# Calculated values of electron affinity and ionisation energy across films that contain oxygen

This table collects the calculated electron affinity and ionisation energy of 11 films that contain oxygen. The unnamed code serves for all calculations, which use r2SCAN.

```
crystal         crystal structure                   film  electron affinity (eV)  ionisation energy (eV)
AlGaTeO6(100)             P-42_1m                  4.6 Å                    5.79                    8.41
TiWO5(100)                 Pmn2_1                  9.5 Å                    5.34                    6.85
Mg2V2O7(110)                 C2/m                 15.1 Å                    4.73                    7.78
Si2SO3(100)                     –  8 Å, S at the surface                    3.58                    4.64
SrCaTi2O6(100)              I-42m                 10.8 Å                    3.50                    6.52
Mg3ZnO4(11-20)               R-3m                  7.5 Å                    2.88                    4.76
MgZnO2(110)                P4/mmm                 17.0 Å                    2.64                    4.62
MgO(11-20)               wurtzite                  9.9 Å                    2.08                    5.87
SrHfO3(100)                  Pnma                  5.8 Å                    1.44                    5.13
KCaCO3F(11-20)              P-6m2                 12.9 Å                    1.33                    6.02
Sc2O3(0001)                  R-3c                  4.8 Å                    1.10                    4.09
```

The electron affinity and the ionisation energy follow a common trend: where the electron affinity is larger, the ionisation energy is usually higher too. One exception is Si2SO3(100): its electron affinity is larger than that of KCaCO3F(11-20) (3.58 eV against 1.33 eV), yet its ionisation energy is lower (4.64 eV against 6.02 eV). Another exception involves MgO(11-20) and Mg3ZnO4(11-20). Here Mg3ZnO4(11-20) shows the larger electron affinity, 2.88 eV against 2.08 eV, and nevertheless a lower ionisation energy, 4.76 eV against 5.87 eV for MgO(11-20). The table spans electron affinity values between 1.10 eV, for Sc2O3(0001), and 5.79 eV, for AlGaTeO6(100).